**Calculated Debye temperature and effective electron mass of crystals of space group R-3m**

Calculations with PBE in the unnamed code gave the Debye temperature and effective electron mass listed here for 8 crystals of space group R-3m.

```
crystal,elastic Debye temperature (K),electron mass (mₑ)
Cu3AgO2,173.39,1.14
Sn2Se3S,218.30,0.31
TiSn3S8,281.94,0.64
CrAl3Cd2S8,375.04,0.64
Zn2Cr3AlS8,431.35,0.32
Mg3ZnSn2O8,509.04,0.24
ScZn2Ga3O8,542.47,0.25
In4Si3GeO14,571.26,0.24
```

As a tendency, crystals with a larger effective electron mass showed a lower Debye temperature. A counterexample was CrAl3Cd2S8 compared with Sn2Se3S. Its effective electron mass of 0.64 mₑ exceeded the 0.31 mₑ of Sn2Se3S, but its Debye temperature of 375.04 K was higher than the 218.30 K of Sn2Se3S. The mean effective electron mass was 0.27 mₑ for the 3 crystals that contain zinc, against 0.59 mₑ for the rest.